For 11 crystals of space group C222 that contain gold, the maximum zone-centre phonon frequency without LO shift and lattice parameter c given below were calculated with SevenNet-l3i5 in SevenNet.

```
crystal   max. phonon at Γ, no LO shift (cm⁻¹)  c (Å)
AuHgGe8                                    181  6.227
CuAuSn8                                    132  6.548
NiAuSn8                                    130  6.483
In8CdAu                                    127  6.724
AuHgSn8                                    126  6.804
AuSn8Sb                                    123  6.806
In2AuSn2                                   122  6.596
In8AuSb                                    118  6.701
AuSn2Bi2                                    97  6.659
AuBi8Sb                                     91  6.975
AuHgPb8                                     84  6.935
```

AuBi8Sb has the largest lattice parameter c in the table, at 6.975 Å, and AuHgGe8 the smallest, at 6.227 Å. Crystals with a larger lattice parameter c tend to have a lower maximum zone-centre phonon frequency without LO shift.

Compared with In2AuSn2, In8CdAu has a larger lattice parameter c (6.724 Å against 6.596 Å) but a higher maximum zone-centre phonon frequency without LO shift (127 cm⁻¹ against 122 cm⁻¹), contrary to the trend. Comparing AuHgSn8 with AuSn2Bi2 gives a further deviation, since AuHgSn8 combines the larger lattice parameter c (6.804 Å, against 6.659 Å for AuSn2Bi2) with the higher maximum zone-centre phonon frequency without LO shift (126 cm⁻¹, against 97 cm⁻¹). Along the series AuHgGe8 6.227 Å, AuHgSn8 6.804 Å, AuHgPb8 6.935 Å, only one element changes, moving down a group, and the lattice parameter c rises at each step.